# Summary of calculated density of states near the Fermi level, density and formation energy in crystals that contain niobium

For 8 crystals that contain niobium, the table gives the density of states near the Fermi level, density and formation energy. These are calculated values, obtained with RPBE in SIESTA.

```
crystal             DOS within 0.2 eV of the Fermi level (states/eV per atom)  density (g/cm³)  formation energy (eV/atom)
TiNbMo2 (Imm2)                                                          0.912             8.22                      -0.122
NbWMo2 (Imm2)                                                           0.473            11.68                      -0.083
NbMo7 (C2/m)                                                            0.579             9.72                      -0.047
HfNbSi4 (F222)                                                          0.232             6.79                      -0.492
HfNbO4 (P-4m2)                                                          0.675             8.16                      -2.751
Sr2TiNbO6 (P4/mmm)                                                      0.209             5.22                      -3.045
HfNbC2 (P4/mmm)                                                         0.305            10.16                      -0.816
NbWMo (I4mm)                                                            0.431            12.23                      -0.092
```

In this table, NbWMo has the highest density, at 12.23 g/cm³, and Sr2TiNbO6 the lowest, at 5.22 g/cm³. On the whole, a higher formation energy goes with a higher density, but not in every case. The trend does not hold for TiNbMo2 and HfNbC2. With -0.122 eV/atom against -0.816 eV/atom, TiNbMo2 has the higher formation energy, and still its density, at 8.22 g/cm³, is lower than that of HfNbC2, at 10.16 g/cm³. Taking only the 4 crystals that contain molybdenum, the mean density is 10.46 g/cm³. The remaining crystals average 7.58 g/cm³.